**Computed density, Young's modulus and elastic constant C12 of crystals of space group R3m**

We calculated the density, Young's modulus and elastic constant C12 of 9 crystals of space group R3m with EAM. The calculations were run in LAMMPS 22 Jul 2025, and the results are collected in the table below.

```
crystal	density (g/cm³)	Young's modulus (GPa)	C12 (GPa)
Co2Ni3Cu2	8.9	183.8	109.4
CoNi3Cu4	8.9	179.1	96.3
Co3Ni3Pt	11.3	169.3	139.6
Fe2CoNi2Pt3	14.5	143.8	145.3
CoNi2Pd2	10.1	143.0	121.4
Fe2Co3Ni2Pt	10.8	141.0	125.1
Co2Cu4Pt	11.2	128.0	116.2
CoCu2Pt	12.8	122.5	117.8
Fe2NiPt	12.6	120.0	126.0
```

The elastic constant C12 ranges from 96.3 GPa for CoNi3Cu4 to 145.3 GPa for Fe2CoNi2Pt3. The density and the elastic constant C12 tend to go together here. Where the density is higher, the elastic constant C12 is mostly higher as well. Co2Cu4Pt and CoNi2Pd2 show an exception. The density is higher for Co2Cu4Pt (11.2 g/cm³, against 10.1 g/cm³ for CoNi2Pd2), yet the elastic constant C12 of Co2Cu4Pt is lower: 116.2 GPa against 121.4 GPa. A mean elastic constant C12 of 109.9 GPa is found for the 4 crystals that contain copper, against 131.5 GPa for all other crystals in the table.